### Calculated Fermi velocity and density of crystals of space group P3m1

The table lists the Fermi velocity and density of 11 crystals of space group P3m1, calculated with LDA in GPAW 26.7.0. The mean atomic mass comes from the formula, not from the calculations.

| crystal | mean Fermi velocity (×10⁵ m/s) | density (g/cm³) | mean atomic mass (u) |
|---|---|---|---|
| SnPb3 | 4.35 | 8.148 | 185.08 |
| CoCuSnBi | 5.18 | 10.578 | 112.54 |
| CoCuPdSn | 1.66 | 9.422 | 86.90 |
| NbSbBr | 3.61 | 7.182 | 98.19 |
| GePbTeC | 12.53 | 8.479 | 104.86 |
| MnFeCo | 2.96 | 9.605 | 56.57 |
| WMoGeC | 4.62 | 12.105 | 91.11 |
| GePbCS | 5.62 | 7.454 | 80.98 |
| InAuSb2 | 6.66 | 7.693 | 138.83 |
| Ge3C | 4.76 | 5.739 | 57.48 |
| AlCuAg | 9.26 | 7.793 | 66.13 |

At the extremes of density stand WMoGeC with 12.105 g/cm³ and Ge3C with 5.739 g/cm³. In this table, the density and the Fermi velocity show no clear connection. Among the crystals, 3 contain cobalt. Their mean density is 9.868 g/cm³, that of the others 8.074 g/cm³.

These calculations say nothing about whether all the crystals can be made. Some of them exist only on paper.